# Values of linear thermal expansion coefficient at 300 K, longitudinal speed of sound and elastic constant C11 for crystals that contain aluminium

Listed are 8 crystals that contain aluminium with their linear thermal expansion coefficient at 300 K, longitudinal speed of sound and elastic constant C11, each calculated with PET-OMAD-S in UPET.

| crystal | structure | linear thermal expansion at 300 K (×10⁻⁶/K) | longitudinal speed of sound (km/s) | C11 (GPa) |
|---|---|---|---|---|
| Al3PN2 | I-4m2 | 3 | 8.944 | 228.6 |
| ScAlN2 | P3m1 | 3 | 8.566 | 263.8 |
| AlGa2InP4 | P-4m2 | 4 | 5.672 | 134.5 |
| AlN | rock salt | 8 | 11.554 | 441.3 |
| AlRu | P2_13 | 9 | 6.169 | 289.8 |
| Al3CoNiRu | P4mm | 10 | 6.689 | 254.9 |
| Sc2AlN3 | I4/mmm | 11 | 10.040 | 433.2 |
| YAl2 | cubic Laves | 12 | 6.101 | 156.0 |

- No crystal in the table exceeds the longitudinal speed of sound of AlN (11.554 km/s), and none falls below that of AlGa2InP4 (5.672 km/s).
- A higher elastic constant C11 mostly goes with a higher longitudinal speed of sound.
- An exception is AlRu: its elastic constant C11 is higher than that of Al3PN2 (289.8 GPa against 228.6 GPa), yet its longitudinal speed of sound is lower (6.169 km/s against 8.944 km/s).
- For the 4 crystals that contain nitrogen, the longitudinal speed of sound averages 9.776 km/s. The remaining crystals average 6.158 km/s.